# Results for crystals that contain tin: mean nearest-neighbour distance, bulk modulus and Young's modulus

We calculate the mean nearest-neighbour distance, bulk modulus and Young's modulus of 7 crystals that contain tin with r2SCAN, using the unnamed code, and collect the results in the table below. These results say nothing about whether all the crystals can be made. Some of them have never left the page.

| crystal | structure | mean nearest-neighbour distance (Å) | bulk modulus (GPa) | Young's modulus (GPa) |
|---|---|---|---|---|
| CaSnO2 | P4mm | 2.1879 | 37.2 | 36.22 |
| Cu2ZnSnS4 | I-42m | 2.3203 | 77.5 | 84.10 |
| ZnSnPF | P4/mmm | 2.3501 | 53.3 | 58.31 |
| ZnAg2SnS4 | I-42m | 2.4110 | 61.9 | 49.14 |
| Si2GeSn | Pmm2 | 2.4545 | 72.6 | 121.50 |
| CuAgSn2 | P-3m1 | 2.6900 | 75.2 | 78.45 |
| Zr5Sn3 | P6_3/mcm | 2.9150 | 110.9 | 152.20 |

Sorting by mean nearest-neighbour distance, we find that the Young's modulus mostly rises along with it. A comparison of ZnAg2SnS4 and Cu2ZnSnS4 runs against this tendency. ZnAg2SnS4 has the larger mean nearest-neighbour distance of the two (2.4110 Å against 2.3203 Å), while its Young's modulus (49.14 GPa) is lower than that of Cu2ZnSnS4 (84.10 GPa). The mean nearest-neighbour distance spans from 2.1879 Å for CaSnO2 to 2.9150 Å for Zr5Sn3.